# Crystals that contain germanium: band gap and density

Calculated with r2SCAN in the unnamed code, the band gap and density of 7 crystals that contain germanium are collected in the table below.

```
crystal          structure  band gap (eV)  density (g/cm³)
Si3Ge3N8               P-6           3.79             4.34
KGeF3     cubic perovskite           2.04             3.32
GeSn3O8               Pmm2           1.51             6.81
GeSe                  Pnma           1.12             5.08
NiGe             CsCl type           0.00             8.63
Rh2Ge                 Pnma           0.00            11.08
Hf3Ge2              P4/mbm           0.00            12.06
```

The band gap and the density tend to move in opposite directions: crystals with a larger band gap mostly show a lower density. An exception is Si3Ge3N8 against KGeF3: Si3Ge3N8 has the larger band gap of the two (3.79 eV against 2.04 eV), yet its density of 4.34 g/cm³ is higher than that of KGeF3 (3.32 g/cm³).